In the table that follows, 14 crystals of two elements are listed together with their formation energy and volume per atom, as calculated with r2SCAN in VASP 6.6.1.

| crystal | formation energy (eV/atom) | volume per atom (Å³) |
|---|---|---|
| La2O3 (P6/mmm) | -3.50 | 22.8 |
| Cs2Te3 (Cmc2_1) | -0.92 | 47.1 |
| Ga2S3 (Cc) | -0.82 | 21.9 |
| YHg (rock salt) | -0.37 | 28.6 |
| ThPb2 (P4/nmm) | -0.30 | 31.3 |
| AlCu (P-1) | -0.24 | 13.7 |
| Li2Cd5 (P4/mbm) | -0.14 | 20.7 |
| Si5Ge (Imm2) | 0.01 | 20.5 |
| Ag4Au (Ccce) | 0.16 | 19.4 |
| ZnBi2 (I4/mmm) | 0.22 | 27.8 |
| Cu7Ir (P-6m2) | 0.26 | 13.2 |
| Fe3Pb (P4mm) | 0.46 | 15.1 |
| CoCu2 (fluorite) | 0.60 | 14.1 |
| SnC (wurtzite) | 0.69 | 16.1 |

The volume per atom ranges from 13.2 Å³ for Cu7Ir to 47.1 Å³ for Cs2Te3. In general, a larger volume per atom is accompanied by a lower formation energy, although the relation is not strict. The tendency does not hold for ZnBi2 and AlCu. Here ZnBi2 has the larger volume per atom (27.8 Å³, against 13.7 Å³ for AlCu), but its formation energy, 0.22 eV/atom, is higher than the -0.24 eV/atom found for AlCu. The mean volume per atom is 13.7 Å³ among the 3 crystals that contain copper and 24.7 Å³ among the remaining ones.